Computed band gap and effective hole mass across crystals that contain chlorine

For 6 crystals that contain chlorine, the table gives band gap and effective hole mass. The values come from LDA (VWN) calculations that I run in FLEUR. These values use structures that I first relax with rev-vdW-DF2. The column with the mean atomic mass needs no calculation beyond the formula.

```
crystal  structure  band gap (eV)  mean atomic mass (u)  hole mass (mₑ)
HgCl        I4/mmm           2.19                 118.0           1.191
LaTeCl      P6_3mc           2.08                 100.7           1.462
InCl        I4/mmm           1.49                  75.1           0.599
LaAgNCl        R3m           1.42                  74.1           1.138
Tl2ICl        Amm2           1.41                 142.8           0.346
In2ICl        Amm2           0.94                  98.0           0.322
```

- The band gap and the effective hole mass mostly go together. A larger band gap usually comes with a larger effective hole mass.
- HgCl and LaTeCl go against this: HgCl has the larger band gap (2.19 eV against 2.08 eV), yet its effective hole mass is smaller, 1.191 mₑ against 1.462 mₑ.
- Of all the crystals here, LaTeCl comes out with the largest effective hole mass (1.462 mₑ), while In2ICl has the smallest (0.322 mₑ).
- LaAgNCl has an effective hole mass of 1.138 mₑ and Tl2ICl one of 0.346 mₑ, although their band gap is almost the same (1.42 eV and 1.41 eV).